The table lists 9 crystals that contain aluminium. For each, it gives the Debye temperature, density, minimum optical phonon frequency and bulk modulus. The values were calculated with PET-OMat-S in UPET 0.3.1.

| crystal | structure | elastic Debye temperature (K) | density (g/cm³) | min. optical phonon at Γ (cm⁻¹) | bulk modulus (GPa) |
|---|---|---|---|---|---|
| AlRe2B2 | Cmmm | 465 | 12.99 | 99 | 286.58 |
| AlFe4Pd2Bi | R3m | 257 | 9.31 | 75 | 109.69 |
| AlCo2Ag3 | P2/m | 264 | 8.73 | 46 | 107.28 |
| Nb6AlIn | Pm-3 | 198 | 7.91 | 53 | 141.51 |
| Al5Co4Au | Cm | 405 | 6.89 | 92 | 141.77 |
| Ti3Al2Mo3C4 | P3m1 | 628 | 5.90 | 65 | 179.28 |
| Al2CdS4 | spinel | 356 | 3.51 | 84 | 79.76 |
| RbAlC2O6 | R-3 | 479 | 3.06 | 87 | 60.68 |
| Al3AsP2 | P3m1 | 474 | 2.77 | 75 | 76.63 |

Of all the crystals, AlRe2B2 reached the highest density: 12.99 g/cm³. Al3AsP2 had the lowest density: 2.77 g/cm³. We saw a tendency in the table. Where the bulk modulus was higher, the density was mostly higher too. An exception appeared with Ti3Al2Mo3C4. Its bulk modulus of 179.28 GPa exceeded the 109.69 GPa of AlFe4Pd2Bi. Its density of 5.90 g/cm³ was nonetheless lower than that of AlFe4Pd2Bi, which was 9.31 g/cm³.

These were calculated crystals. The calculations did not show that all can be made, and some exist only on paper.